# Calculated mean nearest-neighbour distance and surface energy for films with (100) faces that contain oxygen

The table below lists the mean nearest-neighbour distance and surface energy of 11 films with (100) faces that contain oxygen. All values were calculated with MACE-MPA-0 in MACE.

| crystal | crystal structure | film | mean nearest-neighbour distance (Å) | surface energy (J/m²) |
|---|---|---|---|---|
| LaSbSe2O(100) | P4/nmm | 4.1 Å | 2.4804 | 0.3 |
| LaAgSO(100) | P4/nmm | 8.2 Å | 2.4020 | 0.8 |
| Zr2TeSO2(100) | P2_1 | 5.8 Å | 2.2214 | 0.7 |
| Ca2SnO4(100) | Pbam | 14.3 Å | 2.1577 | 1.5 |
| Ba2CuO3(100) | Immm | 3.8 Å | 2.1519 | 0.6 |
| Na3BiO4(100) | I-42m | 7.9 Å | 2.1237 | 0.7 |
| Na2HgO2(100) | I4/mmm | 3.5 Å | 2.0797 | 0.3 |
| IrO2(100) | rutile | 4.5 Å | 1.9713 | 1.6 |
| NbCrO4(100) | I-4m2 | 7.7 Å | 1.9358 | 0.7 |
| GeO2(100) | rutile | 8.9 Å | 1.8729 | 0.9 |
| NbVO4(100) | Imm2 | 6.0 Å | 1.8659 | 0.5 |

Knowing the surface energy of a crystal here tells one little about its mean nearest-neighbour distance.